# Table of degree of spin polarisation near the Fermi level, maximum atomic spin moment and density of states near the Fermi level for crystals of four elements

The degree of spin polarisation near the Fermi level, maximum atomic spin moment and density of states near the Fermi level in this table belong to 12 crystals of four elements and result from calculations with optB88-vdW in VASP 6.6.1. You start from structures that were already relaxed with PBE.

```
crystal	structure	degree of spin polarisation (%)	max. spin moment of an atom (μB)	DOS within 0.2 eV of the Fermi level (states/eV per atom)
Sc2RuBiO6	R3	97	0.8	0.499
KTi2FeO6	P4/mmm	91	3.8	0.199
BaSrV2O6	P-6m2	80	0.3	0.483
CaLaFe2O6	Fm-3m	56	2.6	0.366
SrHfTi2O6	R32	48	0.7	0.417
NaLaRu2O6	I-42m	25	1.2	0.604
HfVAsP	Imm2	20	0.6	0.659
LiLaRu2O6	P4/mmm	12	0.4	0.724
NbCo3Ir3Mo	Pm	11	0.5	0.771
TaCo3Ir3Mo	Pm	11	0.5	0.763
NaLaRu2O6	P4/mmm	10	0.3	0.731
Ca3TiAs2C	P-6m2	9	0.7	0.587
```

Of all entries, NbCo3Ir3Mo shows the highest density of states near the Fermi level (0.771 states/eV per atom) and KTi2FeO6 the lowest (0.199 states/eV per atom). As the density of states near the Fermi level rises, the degree of spin polarisation near the Fermi level tends to fall. The tendency breaks for Sc2RuBiO6 and CaLaFe2O6. With 0.499 states/eV per atom against 0.366 states/eV per atom, the density of states near the Fermi level of Sc2RuBiO6 is higher, yet its degree of spin polarisation near the Fermi level (97 %) is higher than that of CaLaFe2O6 (56 %). Compare LiLaRu2O6 and Ca3TiAs2C as well. Of the two, LiLaRu2O6 shows the higher density of states near the Fermi level, 0.724 states/eV per atom against 0.587 states/eV per atom, and still its degree of spin polarisation near the Fermi level of 12 % is higher than the 9 % of Ca3TiAs2C. Split the table into the 3 crystals that contain titanium and the rest. The mean density of states near the Fermi level is 0.401 states/eV per atom in the first group and 0.622 states/eV per atom in the second. Calculations like these leave open whether every crystal in the list can be made, and some of them exist only on paper.